Calculated values of the change in volume per atom and substitution energy for 11 indium-doped crystals are summarized below. The calculations used r2SCAN+D3(BJ)-ATM as implemented in the unnamed code.

| crystal | crystal structure | defect | change in volume (%) | substitution energy (eV) |
|---|---|---|---|---|
| MgWO4 | P2/c | In-doped, cell of 24 atoms | 2.96 | 4.151 |
| ScS | rock salt | In-doped, cell of 54 atoms | 1.60 | 4.057 |
| Sc2Ge2O7 | C2/m | In-doped, cell of 33 atoms | 3.31 | 3.677 |
| ZrGeO4 | P4/nbm | In-doped, cell of 24 atoms | 4.19 | 2.641 |
| ZnGeO3 | Pnma | In-doped, cell of 40 atoms | 3.26 | 2.490 |
| MgSiP2 | I-42d | In-doped, cell of 40 atoms | 0.03 | 1.891 |
| PdPtSi2 | P2_1/m | In-doped, −3% biaxial strain in the (010) plane, cell of 32 atoms | 1.29 | 0.417 |
| SrHg | CsCl type | In-doped, cell of 32 atoms | 0.55 | 0.087 |
| AuIrMo6 | Pm-3 | In-doped, cell of 32 atoms | 0.36 | -0.125 |
| CdSnO3 | R-3 | In-doped, cell of 40 atoms | 0.33 | -0.203 |
| CuAgHgSiSe4 | I-4 | In-doped, cell of 32 atoms | 0.70 | -0.265 |

Of all entries, In-doped ZrGeO4 shows the largest change in volume per atom and In-doped MgSiP2 the smallest, at 4.19 % and 0.03 % respectively. Crystals with a higher substitution energy tend to have a larger change in volume per atom as well, although the trend is not strict.

Compared with In-doped CuAgHgSiSe4, In-doped MgSiP2 has a higher substitution energy (1.891 eV versus -0.265 eV) but a change in volume per atom that is smaller (0.03 % versus 0.70 %), contrary to the general tendency. A further exception is found for In-doped MgWO4 and In-doped ZrGeO4: In-doped MgWO4 has the higher substitution energy (4.151 eV against 2.641 eV), yet its change in volume per atom of 2.96 % is smaller than the value of 4.19 % for In-doped ZrGeO4. Taking only the 3 crystals that contain germanium, the mean change in volume per atom comes to 3.59 %. Over all other entries it is 0.98 %.